A comparison of distance to the site's neighbours and maximum atomic spin moment among point defects in crystals that contain tellurium

The table below lists the distance to the site's neighbours and maximum atomic spin moment of 10 point defects in crystals that contain tellurium, calculated with PBEsol in the unnamed plane-wave code.

| crystal | crystal structure | defect | mean distance to neighbours (Å) | max. spin moment of an atom (μB) |
|---|---|---|---|---|
| PbTe | rock salt | Ni-doped, cell of 32 atoms | 2.7850 | 0.997 |
| Ga2Te3 | I4_1md | Ti-doped, cell of 30 atoms | 2.7199 | 0.758 |
| ScTe | NiAs type | Ti-doped, +1% biaxial strain in the (0001) plane, cell of 36 atoms | 2.8600 | 1.040 |
| Na2Cu2TeO6 | C2/m | Ta-doped, cell of 44 atoms | 2.0045 | 0.541 |
| MnCoTeC | Pmn2_1 | N-doped, cell of 32 atoms | 1.9255 | 2.029 |
| SrRuTeO6 | P312 | N-doped, cell of 27 atoms | 1.9531 | 1.275 |
| Sb3AsTe2Se3S | Cm | Ti-doped, cell of 30 atoms | 2.6487 | 0.554 |
| ZnTe | zinc blende | Nb-doped, cell of 32 atoms | 2.7285 | 1.738 |
| CsGdCdTe3 | Cmcm | Bi-doped, cell of 36 atoms | 3.0907 | 6.905 |
| WTeSe | – | Bi-doped, sheet, cell of 36 atoms | 2.9010 | 0.160 |

The maximum atomic spin moment and the distance to the site's neighbours appear to vary independently here. At the two ends of the maximum atomic spin moment range stand Bi-doped CsGdCdTe3, at the top with 6.905 μB, and Bi-doped WTeSe, at the bottom with 0.160 μB.